### Computed Young's modulus and transverse speed of sound of crystals that contain gallium

Listed: 13 crystals that contain gallium, with their Young's modulus and transverse speed of sound from PBEsol calculations in VASP 6.6.1.

| crystal | Young's modulus (GPa) | transverse speed of sound (km/s) |
|---|---|---|
| Ga3BN4 (P-43m) | 343.87 | 4.9 |
| Ga2InN3 (Immm) | 302.24 | 3.9 |
| Li4Al3GaC4 (P-43m) | 302.15 | 6.5 |
| GaIn2N3 (Immm) | 275.89 | 3.7 |
| Sc5GaN6 (P-6m2) | 183.97 | 4.1 |
| Ga3CuP2S2 (P-4m2) | 112.05 | 3.2 |
| Al3Ga2As3P2 (Cm) | 110.26 | 3.4 |
| Al3GaAu2 (Pn-3m) | 102.84 | 2.1 |
| Ga2CdSiAs4 (I-42m) | 95.36 | 2.7 |
| AlGaSbAs (I2_12_12_1) | 87.53 | 2.7 |
| BaGa3Pt (I4mm) | 81.55 | 1.9 |
| GaIn3SbP3 (Amm2) | 81.00 | 2.5 |
| Ga2CuSbS2 (I-4m2) | 78.81 | 2.5 |

Young's modulus and transverse speed of sound mostly rise together: a higher Young's modulus usually means a higher transverse speed of sound. Al3GaAu2 and AlGaSbAs go against this. Al3GaAu2 has the higher Young's modulus (102.84 GPa against 87.53 GPa), yet its transverse speed of sound is lower: 2.1 km/s against 2.7 km/s. The transverse speed of sound is highest for Li4Al3GaC4 (6.5 km/s) and lowest for BaGa3Pt (1.9 km/s).